### A table of gap between filled and empty levels, outward shift of the neighbours and maximum shift of a host atom for selenium vacancies

This table gives calculated values of gap between filled and empty levels, outward shift of the neighbours and maximum shift of a host atom for 12 selenium vacancies. The calculations were done with PBE+D3(BJ) in VASP 6.6.1.

```
crystal,crystal structure,defect,gap between filled and empty levels (eV),mean outward shift of neighbours (Å),max. shift of a host atom (Å)
MnBi2Te2Se2,R-3m,"Se vacancy, cell of 27 atoms",0.05,0.0,0.184
Sb2TeSe2,R3m,"Se vacancy (3-fold site), +3% biaxial strain in the (0001) plane, cell of 34 atoms",0.10,-0.1,0.092
WMo3Se4S4,Pm,"Se vacancy (site 4 of 4), cell of 23 atoms",0.32,-0.1,0.067
WMoSe4,P-6m2,"Se vacancy (next to 3 W), cell of 23 atoms",0.55,-0.1,0.098
W2Se3S,Pmn2_1,"Se vacancy (site 3 of 3), cell of 23 atoms",0.60,-0.1,0.135
W3MoSe8,P-6m2,"Se vacancy (site 1 of 4), cell of 35 atoms",0.67,-0.1,0.090
WSeS,P-3m1,"Se vacancy (site 2 of 2), cell of 35 atoms",0.84,-0.1,0.092
BiSbSe3,R3m,"Se vacancy (next to 3 Sb), cell of 34 atoms",0.37,-0.1,0.122
Sb4Se3S3,Pm,"Se vacancy (site 2 of 6), cell of 39 atoms",0.72,-0.1,0.368
BiSb3Te3Se3,R3m,"Se vacancy (site 3 of 3), cell of 29 atoms",0.11,-0.2,0.538
GaIn3TeSe3,P3m1,"Se vacancy (site 1 of 3), cell of 31 atoms",0.27,-0.3,0.274
GaIn3Se4,P3m1,"Se vacancy (site 2 of 4), cell of 31 atoms",0.38,-0.3,0.283
```

Of the crystals in the table, the Se vacancy in WSeS has the largest gap between filled and empty levels, at 0.84 eV, and the Se vacancy in MnBi2Te2Se2 has the smallest, at 0.05 eV. There is no clear link between the gap between filled and empty levels and the maximum shift of a host atom among these crystals. Splitting the table in two is useful here: the 4 crystals that contain tellurium average 0.13 eV in gap between filled and empty levels, and the others average 0.56 eV.